**Films that contain aluminium: computed mean nearest-neighbour distance and surface energy**

Calculations with PET-OMAD-S in UPET were carried out for 13 films that contain aluminium, and the resulting mean nearest-neighbour distance and surface energy are collected in the table.

| crystal | crystal structure | film | mean nearest-neighbour distance (Å) | surface energy (J/m²) |
|---|---|---|---|---|
| BaAl4(100) | I4/mmm | 13.6 Å | 2.83 | 0.78 |
| Al3Ag(001) | C2/m | 14.4 Å | 2.75 | 0.97 |
| Hf2Al3(100) | Fdd2 | 9.5 Å | 2.71 | 1.85 |
| AlSb(110) | zinc blende | 6.6 Å | 2.66 | 0.62 |
| GaAl3As4(11-20) | P-3m1 | 7.5 Å | 2.60 | 0.42 |
| TiAl2Cu(100) | Pmn2_1 | 4.1 Å | 2.51 | 1.68 |
| Al3GaSbAs3(010) | Cm | 6.1 Å | 2.47 | 0.71 |
| Al3GaSb2P2(11-20) | R3m | 8.3 Å | 2.46 | 0.59 |
| GaAlAs2(11-20) | R3m | 4.0 Å | 2.41 | 0.62 |
| AlGaAsP(11-20) | P3m1 | 5.9 Å | 2.37 | 0.78 |
| AlGa2InS6(010) | Cm | 3.7 Å | 2.24 | 0.42 |
| ScAlGaN3(010) | C2/c | 4.6 Å | 2.04 | 2.10 |
| Al2O3(11-20) | R3m | 6.0 Å | 1.78 | 1.24 |

In terms of mean nearest-neighbour distance, BaAl4(100) comes out on top with 2.83 Å, and Al2O3(11-20) at the bottom with 1.78 Å. Within this table, mean nearest-neighbour distance cannot be predicted from surface energy in any evident way.